Crystals of space group Cmmm that contain oxygen: lattice parameter c and density of states near the Fermi level

The table below lists lattice parameter c and density of states near the Fermi level for 7 crystals of space group Cmmm that contain oxygen, calculated with AM05 in SIESTA.

```
crystal  c (Å)  DOS within 0.2 eV of the Fermi level (states/eV per atom)
WGeO4    2.842                                                       0.29
NbSO     3.178                                                       0.53
NbSeO    3.223                                                       0.54
VSnO4    3.117                                                       0.39
V2O5     3.611                                                       0.18
NbSiO4   2.768                                                       0.21
TaNbO4   2.874                                                       0.47
```

The highest density of states near the Fermi level in the table is that of NbSeO, at 0.54 states/eV per atom, and the lowest is that of V2O5, at 0.18 states/eV per atom. No clear connection between the lattice parameter c and the density of states near the Fermi level is apparent in these data. A nearly equal lattice parameter c (2.842 Å for WGeO4, 2.874 Å for TaNbO4) does not bring an equal density of states near the Fermi level here: the values are 0.29 states/eV per atom and 0.47 states/eV per atom. Of the crystals listed, 4 contain niobium. Their mean density of states near the Fermi level is 0.44 states/eV per atom, while that of the others is 0.29 states/eV per atom.